**Crystals of space group P-6m2, elastic constant C44 and Poisson's ratio**

Below are 18 crystals of space group P-6m2 with their elastic constant C44 and Poisson's ratio. All values were calculated in the unnamed plane-wave code at the PBEsol level.

```
crystal     C44 (GPa)  Poisson's ratio
Ti4AlInC2         105           0.1874
WN2               234           0.2378
Cu3Ag3Sn2          44           0.3584
Ta3V2N5           247           0.2100
InCu6Sn            56           0.3451
Zr3MoN4            96           0.3224
Sr2NiCuSb2         31           0.2674
Co3Ge2             65           0.3272
W2SiB             205           0.3521
InCu2Sn            57           0.3380
NbCo6W            130           0.2836
Nb2AsP            190           0.2446
Mo2SiP            192           0.2558
ScCu2N2Cl          33           0.3415
LaLuO3             32           0.3409
Ta2NbCN2          194           0.2322
AgSn3              10           0.4286
Ta2WCN2           231           0.2463
```

On the whole, crystals with a higher elastic constant C44 have a lower Poisson's ratio, though not without exception. Against the trend, W2SiB has a Poisson's ratio of 0.3521, higher than the 0.2674 of Sr2NiCuSb2, even though its elastic constant C44 of 205 GPa is higher than the 31 GPa of Sr2NiCuSb2. Averaged over the 4 crystals that contain tin, the Poisson's ratio is 0.3675. The remaining crystals average 0.2749.